The substitution energy and density of states near the Fermi level of some lead-doped crystals

Below are 19 lead-doped crystals. Their substitution energy and density of states near the Fermi level come from calculations with PBE in VASP 6.6.1.

| crystal | crystal structure | defect | substitution energy (eV) | DOS within 0.4 eV of the Fermi level (states/eV per atom) |
|---|---|---|---|---|
| VCo2Sn | Heusler | Pb-doped, cell of 32 atoms | 1.474 | 0.875 |
| Co2NiS4 | I4_1/amd | Pb-doped, cell of 28 atoms | 2.597 | 0.637 |
| TiAl6Pt2 | I4/mmm | Pb-doped, cell of 36 atoms | 2.112 | 0.609 |
| TiAs | P6_3/mmc | Pb-doped, cell of 32 atoms | 2.138 | 0.575 |
| ZrTiInN | P-6m2 | Pb-doped, cell of 32 atoms | 0.565 | 0.556 |
| Li2Mg | Cmcm | Pb-doped, cell of 36 atoms | -1.143 | 0.450 |
| Nb6AlSiC4 | P-6m2 | Pb-doped, cell of 48 atoms | 1.358 | 0.425 |
| Ti6CN5 | Cmmm | Pb-doped, cell of 24 atoms | 8.957 | 0.416 |
| TaNbCN | Pmm2 | Pb-doped, cell of 32 atoms | 5.384 | 0.406 |
| Sc6In2CN | Fm-3m | Pb-doped, cell of 40 atoms | 0.067 | 0.382 |
| HfTi2CN2 | I4/mmm | Pb-doped, cell of 30 atoms | 7.600 | 0.366 |
| GaAl3As4 | P2/m | Pb-doped, cell of 32 atoms | 1.346 | 0.361 |
| Zr3VN4 | Pm-3m | Pb-doped, cell of 32 atoms | 4.488 | 0.327 |
| Cu3HgC | R-3m | Pb-doped, cell of 35 atoms | 0.257 | 0.288 |
| Al3InC3 | P-6m2 | Pb-doped, cell of 28 atoms | 0.712 | 0.285 |
| TiAlO3 | R-3 | Pb-doped, cell of 40 atoms | 5.363 | 0.262 |
| LiInSn | half-Heusler | Pb-doped, cell of 24 atoms | 0.612 | 0.207 |
| MoSiGe | I4mm | Pb-doped, cell of 27 atoms | 2.497 | 0.206 |
| Al2In6AsN7 | Cm | Pb-doped, cell of 32 atoms | 1.913 | 0.118 |

Looking at the substitution energy and the density of states near the Fermi level together, we find no clear relation between them. In the table, the substitution energy ranges from -1.143 eV for Pb-doped Li2Mg to 8.957 eV for Pb-doped Ti6CN5. So Pb-doped Ti6CN5 has the highest substitution energy and Pb-doped Li2Mg the lowest substitution energy. Taking only the 6 crystals that contain titanium, the mean substitution energy is 4.456 eV. Taking all the others, it is 1.659 eV. We only look at neutral defects. Their energies refer to exchange of atoms with the pure elements.